**Calculated work function and density of states near the Fermi level of films that contain silicon**

The following table gives the work function and density of states near the Fermi level for 19 films that contain silicon. Every entry is the result of a PBE calculation performed with CP2K. I did not relax the structures with the method used for the properties but beforehand, with LDA.

```
crystal	crystal structure	film	work function (eV)	DOS within 0.2 eV of the Fermi level (states/eV per atom)
TiSi2(001)	Fddd	8.5 Å	3.8	0.7
TiTaSi4(001)	–	8 Å, Ta at the surface	4.3	0.7
Ti2Ta3NbSi6(100)	–	10 Å, Nb at the surface	4.2	0.6
TiTaSi2(100)	–	10 Å, Ti at the surface	4.1	0.6
CoNiSi4(11-20)	R-3m	5.6 Å	5.0	0.6
NbNiSi(110)	half-Heusler	5.9 Å	4.6	0.6
TiWSi4(110)	F222	8.0 Å	4.4	0.5
HfSi(100)	Pnma	10.2 Å	2.7	0.5
HfTiSi3Ge(100)	C2	8.6 Å	4.1	0.5
Pt2SiGe(010)	Pmc2_1	11.9 Å	4.6	0.4
NiPtSi2(110)	Pmc2_1	8.8 Å	4.8	0.4
NiPdSi2(010)	P2_1/m	10.1 Å	4.7	0.4
Co2PdSi6(10-11)	P-3m1	12.4 Å	4.9	0.4
CoNiSiGe(010)	Pmc2_1	17.2 Å	4.4	0.4
Ba3Sr2Si10(11-20)	–	10 Å, Sr at the surface	3.7	0.3
BaSi2(11-20)	–	10 Å, Ba at the surface	3.1	0.3
MgAl2InSi2(100)	Pmn2_1	6.0 Å	4.1	0.2
MoSi2(001)	I4/mmm	15.6 Å	4.5	0.2
Si4GeC(010)	Imm2	7.3 Å	4.8	0.2
```

No crystal in the table exceeds CoNiSi4(11-20) in work function (5.0 eV), and none falls below HfSi(100) (2.7 eV). For these crystals, work function and density of states near the Fermi level seem to vary independently of one another.